### Computed volume per atom, bulk modulus and lattice parameter c for crystals of space group C222_1 that contain oxygen

Calculated with MACE-MPA-0+D3(BJ) in MACE 0.3.16, the volume per atom, bulk modulus and lattice parameter c of 6 crystals of space group C222_1 that contain oxygen are collected in the table below.

| crystal | volume per atom (Å³) | bulk modulus (GPa) | c (Å) |
|---|---|---|---|
| Na2ZnPbO4 | 15.843 | 59 | 7.4841 |
| Li2CdSiO4 | 11.834 | 80 | 6.3712 |
| Li2CdGeO4 | 12.538 | 79 | 6.5084 |
| Na2ZnSiO4 | 12.851 | 72 | 7.1520 |
| SnSiO4 | 15.959 | 9 | 7.4231 |
| Na2ZnSnO4 | 15.017 | 53 | 7.5069 |

Crystals with a higher bulk modulus mostly have a smaller lattice parameter c. Compare Na2ZnPbO4 and SnSiO4. Although the bulk modulus of Na2ZnPbO4 is higher (59 GPa against 9 GPa), its lattice parameter c (7.4841 Å) is larger than the 7.4231 Å of SnSiO4.